The following table gathers the volume per atom, density and formation energy of 12 crystals of space group P3m1. All values come from calculations with rev-vdW-DF2, carried out in VASP.

| crystal | volume per atom (Å³) | density (g/cm³) | formation energy (eV/atom) |
|---|---|---|---|
| SiGePbC | 20.433 | 6.5 | 0.75 |
| Ga2B4P3N3 | 12.139 | 3.6 | 0.18 |
| Si4GeSn2C5 | 13.992 | 4.8 | 0.17 |
| ReWTe3S | 23.453 | 9.3 | −0.04 |
| VSnTe3Se | 27.224 | 6.4 | −0.15 |
| Ta2W2Te5Se3 | 24.331 | 9.1 | −0.35 |
| GaGe2SbS5 | 20.736 | 4.4 | −0.42 |
| Mo3Se2S4 | 18.515 | 5.7 | −0.67 |
| ScB2N3 | 9.245 | 3.3 | −0.73 |
| Mo2TeS3 | 19.482 | 5.9 | −0.79 |
| NbMoSe3S | 20.482 | 6.2 | −0.83 |
| Hf4Te4SeS3 | 26.661 | 7.3 | −1.21 |

- The volume per atom ranges from 9.245 Å³ for ScB2N3 up to 27.224 Å³ for VSnTe3Se.
- In most cases, a crystal with a higher density also has a larger volume per atom, though this should be read as a tendency rather than a strict rule.
- The tendency does not hold for ReWTe3S and VSnTe3Se. With a higher density (9.3 g/cm³ against 6.4 g/cm³), ReWTe3S still has a smaller volume per atom (23.453 Å³ against 27.224 Å³).
- Another case of this kind is Mo2TeS3 set beside GaGe2SbS5: the density of Mo2TeS3 is higher (5.9 g/cm³ versus 4.4 g/cm³), whereas its volume per atom is smaller, 19.482 Å³ against 20.736 Å³ for GaGe2SbS5.
- Dividing the mean atomic mass by the volume per atom gives the density. In units of u and Å³ this ratio must be multiplied by 1.6605 to express the density in g/cm³.
- Averaging over the 5 crystals that contain tellurium, we obtain a volume per atom of 24.230 Å³, whereas the rest of the table gives 16.506 Å³.